Crystals of space group P6_3/mmc that contain selenium: band gap and lattice parameter a

Calculations with r2SCAN+rVV10 in VASP gave the band gap and lattice parameter a shown here for 9 crystals of space group P6_3/mmc that contain selenium.

```
crystal  band gap (eV)   a (Å)
Se2C               0.0  3.0072
MoSe2              1.0  3.3090
VSe2               0.2  3.3375
TaSe2              0.0  3.4565
NbSe2              0.0  3.4648
NiSe2              0.0  3.4869
HfSe2              0.2  3.6532
SnSe2              0.0  3.8074
InSe               0.8  4.0217
```

Of all entries, InSe has the largest lattice parameter a, 4.0217 Å, and Se2C the smallest lattice parameter a, 3.0072 Å. The data give no consistent trend of band gap with lattice parameter a. The values VSe2 3.3375 Å, NbSe2 3.4648 Å, TaSe2 3.4565 Å show that the lattice parameter a does not follow the group order in one direction.